The table below lists the band gap and surface energy of 7 films with (11-20) faces, as calculated with PBE in the unnamed code.

| crystal | crystal structure | film | band gap (eV) | surface energy (J/m²) |
|---|---|---|---|---|
| Ta6C2N(11-20) | P312 | 10.8 Å | 0.000 | 3.5 |
| Cd2Hg2SeS3(11-20) | P3m1 | 10.7 Å | 1.237 | 0.2 |
| HgZnTe2(11-20) | R3m | 4.5 Å | 1.640 | 0.1 |
| YAuGe(11-20) | P6_3mc | 4.5 Å | 0.000 | 1.1 |
| MnZn4Se5(11-20) | R3m | 6.1 Å | 0.639 | 0.3 |
| Al2TeC(11-20) | R3m | 5.4 Å | 0.192 | 0.7 |
| YScInN3(11-20) | P3m1 | 10.1 Å | 0.982 | 1.8 |

A tendency is apparent: where the band gap is larger, the surface energy is usually lower. This does not hold for YScInN3(11-20) and Al2TeC(11-20). The band gap is 0.982 eV for YScInN3(11-20) and 0.192 eV for Al2TeC(11-20), whereas the surface energy is 1.8 J/m² for YScInN3(11-20) and 0.7 J/m² for Al2TeC(11-20), so that the surface energy of YScInN3(11-20) is higher.